The density, maximum zone-centre phonon frequency without LO shift and volume per atom given below for 6 crystals that contain gold were obtained from optB86b-vdW calculations performed with VASP. The mean atomic mass listed in the table is not a calculated quantity but follows directly from the chemical formula.

| crystal | density (g/cm³) | max. phonon at Γ, no LO shift (cm⁻¹) | volume per atom (Å³) | mean atomic mass (u) |
|---|---|---|---|---|
| NbAu2 (P6/mmm) | 15.69 | 173 | 17.2 | 162.3 |
| NiAu2Sn (P4/mmm) | 14.07 | 155 | 16.9 | 142.8 |
| ZnAu (CsCl type) | 13.81 | 137 | 15.8 | 131.2 |
| AlAuTe2 (I-42d) | 6.59 | 304 | 30.2 | 119.8 |
| LiAu (CsCl type) | 11.41 | 340 | 14.8 | 102.0 |
| LiMgAuPd (F-43m) | 8.73 | 362 | 15.9 | 83.7 |

On the whole, the maximum zone-centre phonon frequency without LO shift tends to be lower where the mean atomic mass is higher. The trend does not hold for NbAu2 and ZnAu. The mean atomic mass is higher for NbAu2 (162.3 u) than for ZnAu (131.2 u), but the maximum zone-centre phonon frequency without LO shift of NbAu2, 173 cm⁻¹, is higher than the 137 cm⁻¹ of ZnAu. The values of maximum zone-centre phonon frequency without LO shift span the interval between 137 cm⁻¹, for ZnAu, and 362 cm⁻¹, for LiMgAuPd.